Computed maximum shift of a host atom and outward shift of the neighbours of point defects in crystals that contain gallium

Calculations with PET-OMat-S in UPET supplied the maximum shift of a host atom and outward shift of the neighbours shown here for 13 point defects in crystals that contain gallium.

| crystal | crystal structure | defect | max. shift of a host atom (Å) | mean outward shift of neighbours (Å) |
|---|---|---|---|---|
| Mn2GaCo4Si | R-3m | Mn-on-Si antisite, cell of 32 atoms | 0.03 | 0.024 |
| YScGaN3 | P3m1 | N vacancy (next to 3 Ga and 3 Y), −3% biaxial strain in the (0001) plane, cell of 23 atoms | 0.04 | 0.032 |
| GaAlP2 | P-4m2 | Ga vacancy (site 2 of 2), cell of 23 atoms | 0.09 | -0.078 |
| Al4Ga2As5P | P3m1 | Ga-on-As antisite (site 4 of 5), cell of 36 atoms | 0.10 | 0.046 |
| Al3GaIn4Se12 | R3 | Ga-on-In antisite (site 2 of 4), cell of 40 atoms | 0.12 | -0.098 |
| LaMgGa | P-62m | La-on-Ga antisite (next to 6 La and 3 Mg), cell of 27 atoms | 0.19 | 0.106 |
| Al2GaInN4 | P-42m | Al-on-In antisite, cell of 32 atoms | 0.20 | -0.200 |
| AlGa3O6 | Cm | Ga vacancy (site 3 of 3), cell of 29 atoms | 0.21 | 0.101 |
| GaIn2P3 | Imm2 | Ga vacancy, cell of 29 atoms | 0.24 | -0.140 |
| AlGa3In2N6 | Pm | Ga vacancy (site 2 of 3), cell of 23 atoms | 0.25 | 0.242 |
| MgGaN | P4/nmm | Ga-on-Mg antisite, cell of 24 atoms | 0.27 | -0.059 |
| AlGaIn3As5 | R3m | As vacancy (next to 1 Al and 3 In), cell of 29 atoms | 0.37 | -0.252 |
| Sr6GaN5 | P6_3/mcm | Sr vacancy, cell of 23 atoms | 0.37 | 0.219 |

Sorted by maximum shift of a host atom, the crystals fall in no recognizable order of outward shift of the neighbours. Averaged over the 5 crystals that contain indium, the outward shift of the neighbours is -0.090 Å. For the rest, it is 0.049 Å.